# Calculated bulk modulus, volume per atom, maximum zone-centre phonon frequency without LO shift and density for crystals that contain niobium

This table collects 18 crystals that contain niobium. Their bulk modulus, volume per atom, maximum zone-centre phonon frequency without LO shift and density were calculated with UPET at the PET-OMat-S level.

<table>
<tr><th>crystal</th><th>structure</th><th>bulk modulus (GPa)</th><th>volume per atom (Å³)</th><th>max. phonon at Γ, no LO shift (cm⁻¹)</th><th>density (g/cm³)</th></tr>
<tr><td>TaNbTe8</td><td>P422</td><td>27</td><td>30.030</td><td>212</td><td>7.159</td></tr>
<tr><td>NbMoGe4</td><td>P4/mmm</td><td>139</td><td>15.991</td><td>231</td><td>8.297</td></tr>
<tr><td>Ti3Nb3SnSb</td><td>R3</td><td>130</td><td>18.388</td><td>250</td><td>7.482</td></tr>
<tr><td>NbMnGe2</td><td>P2_1</td><td>126</td><td>15.896</td><td>277</td><td>7.655</td></tr>
<tr><td>NbAl12</td><td>Im-3</td><td>80</td><td>17.354</td><td>316</td><td>3.067</td></tr>
<tr><td>Nb2Ni3Ag</td><td>R-3m</td><td>178</td><td>14.245</td><td>360</td><td>9.126</td></tr>
<tr><td>TaNb2P3</td><td>Imm2</td><td>190</td><td>16.080</td><td>386</td><td>7.912</td></tr>
<tr><td>Ta2NbP3</td><td>P-62c</td><td>156</td><td>18.042</td><td>406</td><td>8.402</td></tr>
<tr><td>Ti2Nb3CrN6</td><td>P3m1</td><td>255</td><td>10.166</td><td>558</td><td>6.949</td></tr>
<tr><td>ZrNb4N5</td><td>C2/m</td><td>266</td><td>11.310</td><td>588</td><td>7.824</td></tr>
<tr><td>YNbN2</td><td>P6_3/mmc</td><td>215</td><td>12.327</td><td>616</td><td>7.066</td></tr>
<tr><td>Nb3WMo2C3</td><td>P3m1</td><td>240</td><td>13.408</td><td>639</td><td>9.502</td></tr>
<tr><td>TiNb3N4</td><td>P-6m2</td><td>298</td><td>10.814</td><td>642</td><td>7.344</td></tr>
<tr><td>TaNbN2</td><td>Pmma</td><td>338</td><td>10.835</td><td>644</td><td>11.566</td></tr>
<tr><td>Ta3NbC4</td><td>C2/m</td><td>309</td><td>11.278</td><td>655</td><td>12.585</td></tr>
<tr><td>Hf2TaNb2C5</td><td>C2/m</td><td>269</td><td>11.774</td><td>665</td><td>11.054</td></tr>
<tr><td>HfTaNbVO8</td><td>Cmm2</td><td>196</td><td>12.217</td><td>786</td><td>7.151</td></tr>
<tr><td>HfNb2O6</td><td>P4_2/mnm</td><td>212</td><td>12.483</td><td>825</td><td>6.804</td></tr>
</table>

Of all entries, TaNbTe8 has the lowest maximum zone-centre phonon frequency without LO shift and HfNb2O6 the highest, at 212 cm⁻¹ and 825 cm⁻¹ respectively. Crystals with a higher maximum zone-centre phonon frequency without LO shift tend to have a higher bulk modulus as well, though not in every case. The trend does not hold for HfTaNbVO8 and ZrNb4N5. HfTaNbVO8 has a higher maximum zone-centre phonon frequency without LO shift than ZrNb4N5 (786 cm⁻¹ and 588 cm⁻¹). Its bulk modulus of 196 GPa is still lower than the 266 GPa of ZrNb4N5. If you split the table, the 3 crystals that contain hafnium come to a mean maximum zone-centre phonon frequency without LO shift of 759 cm⁻¹, compared with 452 cm⁻¹ for the rest.